Density and volume per atom for a set of crystals of space group P3m1

We calculate the density and volume per atom of 15 crystals of space group P3m1 with PBEsol, using GPAW 26.7.0, and collect the values in the table below. The mean atomic mass in the table is not a result of the calculations but follows from the formula.

```
crystal    mean atomic mass (u)  density (g/cm³)  volume per atom (Å³)
TaWN2                      98.2             13.3                12.228
LuCuBrN                    83.1              7.7                17.846
CuHgTeS                   105.9              7.1                24.648
B3BiAs2                    65.2              6.9                15.703
LuCuS2                     75.7              6.7                18.840
CaZn2BiAs                  90.9              6.4                23.424
Cu2AsBr                    70.5              5.9                19.830
CaZnCdSb2                  92.3              5.8                26.337
AlIn5As6                   87.6              5.3                27.191
Cd4As2S                    90.2              5.3                28.380
Si2Ge3Sn3                  78.8              5.0                26.154
GeSiC2                     31.2              4.6                11.203
AlIn2P2N                   55.4              4.5                20.232
MgBeSe2                    47.8              3.7                21.357
CaAlSiH                    24.0              2.4                16.822
```

Crystals with a higher density tend to have a higher mean atomic mass as well, though the relation is not strict. The tendency does not hold for B3BiAs2 and Cd4As2S. With 6.9 g/cm³ against 5.3 g/cm³, B3BiAs2 has the higher density, yet its mean atomic mass is lower: 65.2 u against 90.2 u. Although the atoms of Cd4As2S are heavier than those of B3BiAs2, Cd4As2S has the lower density. The volume per atom explains this: 28.380 Å³ for Cd4As2S against 15.703 Å³ for B3BiAs2.